Computed outward shift of the neighbours, maximum atomic spin moment and maximum shift of a host atom across point defects in crystals that contain oxygen

Calculated with PBEsol in Quantum ESPRESSO 7.5, the outward shift of the neighbours, maximum atomic spin moment and maximum shift of a host atom of 12 point defects in crystals that contain oxygen are collected in the table below.

```
crystal     crystal structure                                                                               defect  mean outward shift of neighbours (Å)  max. spin moment of an atom (μB)  max. shift of a host atom (Å)
Mn2ZnO4              I4_1/amd                                                         Zn vacancy, cell of 27 atoms                                   0.3                               3.1                           0.49
BaTiO3                   Amm2                                                         Ti vacancy, cell of 29 atoms                                   0.2                               0.4                           0.30
ZnBe3O4                 I-42m  Be vacancy (site 2 of 2), +0.5% biaxial strain in the (001) plane, cell of 39 atoms                                   0.3                               0.2                           0.30
Ba2SrTi3O9               Amm2                                           Ti vacancy (site 1 of 2), cell of 29 atoms                                   0.2                               0.5                           0.29
ZrHf3O8                 P-42m                                           Hf vacancy (site 2 of 2), cell of 23 atoms                                   0.1                               0.6                           0.28
La2AlFeO6                 R-3                                                         Al vacancy, cell of 39 atoms                                   0.2                               3.6                           0.25
ZrHfO4                  P-4m2                                                         Hf vacancy, cell of 23 atoms                                   0.1                               0.6                           0.24
Na2SiO3                Cmc2_1                                                         Na vacancy, cell of 35 atoms                                   0.1                               0.1                           0.23
Al3InO6                    R3                                           Al vacancy (site 2 of 3), cell of 39 atoms                                   0.2                               0.3                           0.20
InGaZnO4                  R3m                                                         Zn vacancy, cell of 27 atoms                                   0.2                               0.4                           0.18
MnO2                   rutile                                                          O vacancy, cell of 23 atoms                                   0.1                               2.6                           0.15
Mg2ZnO3                 P-3m1                 Zn vacancy, +3% biaxial strain in the (0001) plane, cell of 23 atoms                                   0.1                               0.2                           0.11
```

No clear relation between maximum shift of a host atom and maximum atomic spin moment shows up in this table. Of all entries, the Al vacancy in La2AlFeO6 has the largest maximum atomic spin moment at 3.6 μB, while the Na vacancy in Na2SiO3 has the smallest at 0.1 μB.